For 15 crystals of space group P-4m2, the band gaps were calculated with HSE06@PBE, using GPAW 26.7.0. The values are given in the table below. All calculations were performed on structures previously relaxed with PBE+D3(BJ). The mean atomic mass is included for reference. It is obtained from the formula, not from the calculations.

```
crystal    band gap (eV)  mean atomic mass (u)
HgIF               1.416                 115.5
HgICl              1.669                 121.0
HgIBr              1.767                 135.8
CdHgI2Br2          2.128                 121.1
CdHgI4             2.366                 136.8
ZnHgI4             2.491                 128.9
MgHgI4             2.676                 122.1
CdHgBr4            2.785                 105.4
ZrSO               2.946                  46.4
MgHgBr4            3.104                  90.8
HfSO               3.109                  75.5
CdHgCl4            3.195                  75.8
ZnHgCl4            3.571                  68.0
MgHgCl4            3.678                  61.1
CdCl2              4.252                  61.1
```

Of the crystals listed, CdCl2 has the largest band gap, at 4.252 eV, and HgIF the smallest, at 1.416 eV. For most entries, a higher mean atomic mass is accompanied by a smaller band gap.

An exception is found in CdHgI4 and HgIF: CdHgI4 has the higher mean atomic mass of the two (136.8 u against 115.5 u), yet its band gap is larger than that of HgIF (2.366 eV against 1.416 eV). Another deviation is observed for ZnHgI4 relative to HgICl. The mean atomic mass of ZnHgI4 is higher (128.9 u versus 121.0 u), whereas the band gap of ZnHgI4, at 2.491 eV, is larger than that of HgICl, at 1.669 eV. Along CdHgCl4 3.195 eV, CdHgBr4 2.785 eV, CdHgI4 2.366 eV, where only one element moves down its group, each step is accompanied by a fall in the band gap. Taken together, the 7 crystals that contain iodine give a mean band gap of 2.073 eV, the remaining ones a mean of 3.330 eV.